Calculated formation energies of crystals that contain platinum

VASP 6.6.1 calculations with PBEsol gave the formation energies of the 7 crystals that contain platinum tabulated below. The mean atomic mass is taken from the formula, not from any calculation.

| crystal | structure | formation energy (eV/atom) | mean atomic mass (u) |
|---|---|---|---|
| FeCo2Pt4 | R-3m | −0.05 | 136.3 |
| Be12Pt | I4/mmm | −0.10 | 23.3 |
| Mg2HgPt | P6_3/mmc | −0.42 | 111.1 |
| Pt3RuSiGe3 | Pm | −0.55 | 116.5 |
| Pt8Si3Ge | Pm | −0.59 | 143.1 |
| Lu4CdPt | F-43m | −0.64 | 167.9 |
| LiMgPtSn | F-43m | −0.69 | 86.3 |

The mean atomic mass shows no clear dependence on the formation energy in these data. Of these crystals, FeCo2Pt4 has the highest formation energy, at −0.05 eV/atom, and LiMgPtSn the lowest formation energy, at −0.69 eV/atom.